# A table of densities of states near the Fermi level for crystals of three elements

We calculated the densities of states near the Fermi level for 9 crystals of three elements and collected the results in the table below. The method was AM05, and the program was Quantum ESPRESSO 7.5. Before these calculations, the crystal structures had been relaxed with PBE. Unlike the other columns, the mean atomic mass needed no calculation. We worked it out from the formula.

```json
[
  {"crystal": "NbGeO3", "structure": "Amm2", "DOS within 0.2 eV of the Fermi level (states/eV per atom)": 0.362, "mean atomic mass (u)": 43},
  {"crystal": "PtOsO4", "structure": "Cmmm", "DOS within 0.2 eV of the Fermi level (states/eV per atom)": 0.510, "mean atomic mass (u)": 75},
  {"crystal": "NiAs2Se6", "structure": "P-31m", "DOS within 0.2 eV of the Fermi level (states/eV per atom)": 0.793, "mean atomic mass (u)": 76},
  {"crystal": "Ga2PCl", "structure": "R-3m", "DOS within 0.2 eV of the Fermi level (states/eV per atom)": 0.335, "mean atomic mass (u)": 51},
  {"crystal": "AgAuO", "structure": "half-Heusler", "DOS within 0.2 eV of the Fermi level (states/eV per atom)": 0.995, "mean atomic mass (u)": 107},
  {"crystal": "Rh6WMo", "structure": "P-6m2", "DOS within 0.2 eV of the Fermi level (states/eV per atom)": 0.804, "mean atomic mass (u)": 112},
  {"crystal": "Zr2TaN3", "structure": "P-3m1", "DOS within 0.2 eV of the Fermi level (states/eV per atom)": 0.371, "mean atomic mass (u)": 68},
  {"crystal": "CoNiB2", "structure": "Pmn2_1", "DOS within 0.2 eV of the Fermi level (states/eV per atom)": 0.464, "mean atomic mass (u)": 35},
  {"crystal": "LuNi4Sn", "structure": "F-43m", "DOS within 0.2 eV of the Fermi level (states/eV per atom)": 0.907, "mean atomic mass (u)": 88}
]
```

Next we compared the density of states near the Fermi level with the mean atomic mass. Crystals with a higher density of states near the Fermi level mostly had a higher mean atomic mass as well, though not in every case. The trend breaks for CoNiB2 and Ga2PCl. Although the density of states near the Fermi level of CoNiB2 is higher (0.464 states/eV per atom, compared with 0.335 states/eV per atom for Ga2PCl), the mean atomic mass of CoNiB2 is lower (35 u, compared with 51 u).

We compared NiAs2Se6 and Rh6WMo, which had nearly the same density of states near the Fermi level: 0.793 states/eV per atom and 0.804 states/eV per atom. Their mean atomic mass came out clearly different, at 76 u and 112 u. The density of states near the Fermi level was highest for AgAuO at 0.995 states/eV per atom and lowest for Ga2PCl at 0.335 states/eV per atom.